### Computed lattice parameter c and Fermi velocity: crystals of the NiAs type

Unnamed-code calculations with PBE give the lattice parameter c and Fermi velocity listed here for 7 crystals of the NiAs type.

```
crystal  c (Å)  mean Fermi velocity (×10⁵ m/s)
NiSb      5.16                             5.9
NiBi      5.25                             5.8
NiP       4.90                             5.6
NiAs      5.05                             5.3
TaN       5.63                             4.1
MoC       5.71                             3.6
TaSb      5.96                             2.5
```

A lower Fermi velocity is mostly found in crystals whose lattice parameter c is larger. NiSb does not fit this trend. Its lattice parameter c is larger than that of NiP (5.16 Å against 4.90 Å), yet its Fermi velocity is higher (5.9 ×10⁵ m/s against 5.6 ×10⁵ m/s). NiBi and NiAs likewise go against the tendency. The lattice parameter c of NiBi is larger (5.25 Å against 5.05 Å), and still its Fermi velocity is higher (5.8 ×10⁵ m/s against 5.3 ×10⁵ m/s). Split by whether they contain nickel, the crystals give mean lattice parameter c values of 5.09 Å (4 crystals) and 5.77 Å (the rest).